# Calculated maximum shift of a host atom and maximum gap near the Fermi level of nitrogen interstitials

Listed below are 8 nitrogen interstitials, each with its maximum shift of a host atom and maximum gap near the Fermi level, all calculated with r2SCAN as implemented in the unnamed code.

```
crystal,crystal structure,defect,max. shift of a host atom (Å),max. gap near the Fermi level (eV)
ScAlN2,P4/mmm,"N interstitial, cell of 33 atoms",0.66,0.4
Ba2ZnAsN,P2_1/m,"N interstitial, cell of 31 atoms",0.59,0.6
Ga3InN4,P6_3mc,"N interstitial, cell of 49 atoms",0.75,0.7
CrAl3Cd2S8,R-3m,"N interstitial, cell of 29 atoms",0.61,1.2
NaNO3,R-3c,"N interstitial, cell of 31 atoms",1.00,1.4
Si2Ge3SnN8,Pm,"N interstitial, cell of 29 atoms",0.50,1.4
Al2GaInN4,P-42m,"N interstitial, cell of 65 atoms",0.76,1.4
AlN,wurtzite,"N interstitial, cell of 49 atoms",0.61,2.4
```

No clear relation between the maximum shift of a host atom and the maximum gap near the Fermi level is evident in this table. The N interstitial in AlN stands at the upper end of the range, with a maximum gap near the Fermi level of 2.4 eV, and the N interstitial in ScAlN2 at the lower end, with 0.4 eV.